I ran rev-vdW-DF2 calculations in VASP 6.6.1 on 18 crystals of three elements, and the table below collects their formation energy and volume per atom. Mean atomic masses come from the chemical formulas and are not part of the computed results.

```
crystal    structure  formation energy (eV/atom)  volume per atom (Å³)  mean atomic mass (u)
Bi4Te3Se3       C2/m                     -0.2853                  32.3                   146
GeSb4Te7       P-3m1                     -0.1262                  31.6                   121
Sn2Te3S         P3m1                     -0.0980                  30.0                   109
Sn8Se5S3          Cm                     -0.5164                  26.4                    90
Ge3SnSe4          Cm                     -0.3016                  24.5                    82
NbSnSe4         C2/m                     -0.5463                  24.5                    88
Ga2TeSe2         R3m                     -0.3301                  23.7                    85
InCuBi          I4mm                      0.1638                  23.0                   129
HfSn2S6         C2/m                     -0.8764                  22.9                    68
CrAsSe3         C2/m                     -0.2433                  22.6                    73
PdSnSe4         P2/m                     -0.3256                  22.5                    90
LiMg2P2       I4/mmm                     -0.4061                  19.7                    23
NbMo3S8        P-6m2                     -1.0711                  18.2                    53
SnPO3           C2/m                     -1.7098                  16.6                    40
Al2CuAg         P4mm                     -0.0331                  15.3                    56
Co2OF2          C2/m                     -1.1064                  14.2                    34
Al2PN          P-3m1                     -0.3841                  11.8                    25
ScBN2            R32                     -1.1454                  11.4                    21
```

- The largest volume per atom in the table belongs to Bi4Te3Se3, at 32.3 Å³, and the smallest to ScBN2, at 11.4 Å³.
- The mean atomic mass and the volume per atom tend to rise together in this table.
- InCuBi and Sn8Se5S3 do not fit the tendency. With 129 u against 90 u, InCuBi has the higher mean atomic mass, while its volume per atom of 23.0 Å³ is smaller than the 26.4 Å³ of Sn8Se5S3.
- A second exception: PdSnSe4 has the higher mean atomic mass (90 u against 82 u for Ge3SnSe4), yet its volume per atom is smaller (22.5 Å³ against 24.5 Å³).
- The crystals that contain tellurium, 4 in number, average 29.4 Å³ in volume per atom, while the rest average 19.5 Å³.